### Computed maximum atomic spin moment and defect formation energy for gallium vacancies

The maximum atomic spin moment and defect formation energy below are computed values. We got them with PBE in SIESTA, for 9 gallium vacancies.

| crystal | crystal structure | defect | max. spin moment of an atom (μB) | defect formation energy (eV) |
|---|---|---|---|---|
| GaInN2 | P3m1 | Ga vacancy, cell of 35 atoms | 0.629 | 6.6 |
| GaAgO2 | P6_3/mmc | Ga vacancy, cell of 31 atoms | 0.394 | 8.1 |
| AlGa5N6 | P31m | Ga vacancy (site 2 of 2), cell of 35 atoms | 0.667 | 7.0 |
| AlGaInN3 | Cm | Ga vacancy (site 2 of 2), cell of 35 atoms | 0.577 | 7.0 |
| Al2GaN3 | Cm | Ga vacancy (site 2 of 2), cell of 35 atoms | 0.555 | 7.0 |
| Al3GaO6 | R-3 | Ga vacancy, cell of 39 atoms | 0.337 | 8.6 |
| GaIn3N4 | P3m1 | Ga vacancy, cell of 31 atoms | 0.688 | 6.0 |
| Ga5InN6 | Pm | Ga vacancy (site 2 of 5), cell of 23 atoms | 0.633 | 6.6 |
| GaInO3 | R-3 | Ga vacancy, cell of 39 atoms | 0.497 | 9.2 |

Put the maximum atomic spin moment next to the defect formation energy. Mostly, when one goes up, the other goes down. Here's an exception. The maximum atomic spin moment of the Ga vacancy in AlGa5N6, 0.667 μB, is larger than the 0.629 μB of the Ga vacancy in GaInN2. Even so, the defect formation energy of the Ga vacancy in AlGa5N6 is higher: 7.0 eV, where the Ga vacancy in GaInN2 has 6.6 eV. The defect formation energy runs from 6.0 eV for the Ga vacancy in GaIn3N4 up to 9.2 eV for the Ga vacancy in GaInO3.